What follows are the calculated density, formation energy and mean nearest-neighbour distance of 10 crystals that contain selenium. The method was PBE+D3(BJ), and the program was GPAW 26.7.0. The mean atomic mass is not a computed result. It follows directly from each formula.

\begin{tabular}{lrrrrr}
\hline
crystal & structure & mean atomic mass (u) & density (g/cm³) & formation energy (eV/atom) & mean nearest-neighbour distance (Å) \\
\hline
Bi5SbTe8Se & Cm & 151 & 7.723 & -0.23 & 3.0595 \\
Te11Se & C2 & 124 & 6.596 & 0.00 & 2.8435 \\
GeSn4Se10 & P-3m1 & 89 & 5.973 & -0.32 & 2.6984 \\
HfSn2Se6 & C2/m & 99 & 6.480 & -0.65 & 2.6979 \\
CdHgSeS & P3m1 & 106 & 6.469 & -0.41 & 2.5894 \\
Nb2WSnSe4S4 & Pmm2 & 78 & 6.295 & -0.66 & 2.5217 \\
MoSeS & P-6m2 & 69 & 6.223 & -0.84 & 2.4635 \\
TaPt2Se2S4 & P-3m1 & 95 & 8.280 & -0.61 & 2.4519 \\
ReW3Se4S4 & R3m & 98 & 9.005 & -0.63 & 2.4438 \\
BeHg2SeS2 & I-4m2 & 92 & 6.867 & -0.42 & 2.3822 \\
\hline
\end{tabular}

Crystals with a higher mean atomic mass tend to have a higher formation energy as well. HfSn2Se6 and GeSn4Se10 break the pattern. The mean atomic mass of HfSn2Se6, 99 u, is higher than the 89 u of GeSn4Se10. Even so, its formation energy is lower: -0.65 eV/atom against -0.32 eV/atom. A similar case involves ReW3Se4S4 and BeHg2SeS2. Here ReW3Se4S4 has the higher mean atomic mass of the two, 98 u compared with 92 u. But its formation energy, -0.63 eV/atom, is lower than the -0.42 eV/atom found for BeHg2SeS2. On average, the formation energy is -0.59 eV/atom for the 6 crystals that contain sulfur. For the rest, it is -0.30 eV/atom.